# Computed elastic constant C33, effective electron mass, band gap and elastic constant C12 across crystals that contain cadmium

Below you'll find elastic constant C33, effective electron mass, band gap and elastic constant C12 of 11 crystals that contain cadmium, as calculated with PBEsol in VASP.

```
crystal             C33 (GPa)  electron mass (mₑ)  band gap (eV)  C12 (GPa)
LiAlCd2Te4 (I-42m)       44.5                0.14          1.541         27
Li2CdSnS4 (I-42m)        45.8                0.24          1.858         42
Cd5Te4Se (I-4m2)         53.4                0.05          0.526         26
Mg3CdTeS3 (P3m1)         76.5                0.20          0.892         43
Ga2CdO4 (I-4)            78.5                0.26          1.772         84
CdPb2Se3 (P-3m1)         82.2                0.22          0.340         44
CdCu2SiSe4 (I-42m)       84.9                0.05          0.347         62
Mg3CdSeS3 (P3m1)         87.3                0.21          2.062         48
BeCd2SeS2 (P3m1)        135.5                0.14          0.878         47
Be3Cd3SeS5 (P3m1)       160.5                0.23          1.613         47
ZnCdSi2O6 (R3)          161.0                0.31          2.963        139
```

Of all entries, ZnCdSi2O6 shows the highest elastic constant C12, 139 GPa, and Cd5Te4Se the lowest, 26 GPa. Crystals with a higher elastic constant C33 mostly have a higher elastic constant C12 as well, though not in every case. Not every crystal follows the trend. For BeCd2SeS2 the elastic constant C33 is 135.5 GPa, higher than the 78.5 GPa of Ga2CdO4, and still its elastic constant C12 (47 GPa) is lower than that of Ga2CdO4 (84 GPa). Splitting the table, the 3 crystals that contain tellurium average 32 GPa in elastic constant C12, and the others 64 GPa. Similar elastic constant C33 doesn't guarantee similar elastic constant C12. For Be3Cd3SeS5 and ZnCdSi2O6, the elastic constant C33 is 160.5 GPa and 161.0 GPa, while the elastic constant C12 is 47 GPa and 139 GPa.

As with any calculation of this kind, it is not clear from these results whether all of these crystals can be made. Some have never been made.